Crystals of space group P4/mmm, calculated volume per atom, density and formation energy

Given below: volume per atom, density and formation energy of 10 crystals of space group P4/mmm. All values were calculated with optB88-vdW, using SIESTA.

```
crystal    volume per atom (Å³)  density (g/cm³)  formation energy (eV/atom)
Sr2TiNbO6                 12.77            5.359                      −3.462
K2TaNbO6                  12.94            5.750                      −3.061
Al4Ni3Pt                  12.97            7.667                      −0.728
KScZr2O6                  13.68            4.399                      −3.327
BaSrZr2O6                 14.79            5.653                      −3.724
WMoSi2Ge2                 14.85            8.971                      −0.058
Rb2Hf2O5                  16.60            6.755                      −3.100
TaGa                      16.70           12.461                      −0.053
CaMgSn2                   26.00            4.819                      −0.476
InSb                      29.29            6.707                       0.087
```

The volume per atom tends to be larger where the formation energy is higher. K2TaNbO6 and BaSrZr2O6 go against this. K2TaNbO6 has the higher formation energy (−3.061 eV/atom against −3.724 eV/atom), yet its volume per atom is smaller: 12.94 Å³ against 14.79 Å³. Of all entries, InSb has the largest volume per atom and Sr2TiNbO6 the smallest: 29.29 Å³ and 12.77 Å³. Of the crystals, 5 contain oxygen. Their mean volume per atom is 14.16 Å³, against 19.96 Å³ for the others.

The calculations say nothing about whether every one of these crystals can be made. Some have only been described on paper.